PET-OMAD-S calculations in UPET 0.3.1 give the elastic constant C13 and basal-plane thermal expansion coefficient at 300 K of the 7 crystals of space group P4/mmm listed here.

\begin{tabular}{lrr}
\hline
crystal & C13 (GPa) & basal-plane thermal expansion coefficient at 300 K (×10⁻⁶/K) \\
\hline
K2PtCl4 & 6.68 & 26.8 \\
Al3Cu & 61.13 & 33.2 \\
Hg2Pd & 72.17 & 19.8 \\
Hg2Pt & 87.88 & 13.6 \\
NbWSi4 & 100.36 & 7.9 \\
HfTiC2 & 104.97 & 7.0 \\
HfTa3C4 & 110.35 & 5.5 \\
\hline
\end{tabular}

Crystals with a larger basal-plane thermal expansion coefficient at 300 K mostly have a lower elastic constant C13. Al3Cu and K2PtCl4 run against this: Al3Cu has the larger basal-plane thermal expansion coefficient at 300 K (33.2 ×10⁻⁶/K against 26.8 ×10⁻⁶/K), yet its elastic constant C13 is higher (61.13 GPa against 6.68 GPa). The elastic constant C13 is highest for HfTa3C4 and lowest for K2PtCl4, at 110.35 GPa and 6.68 GPa.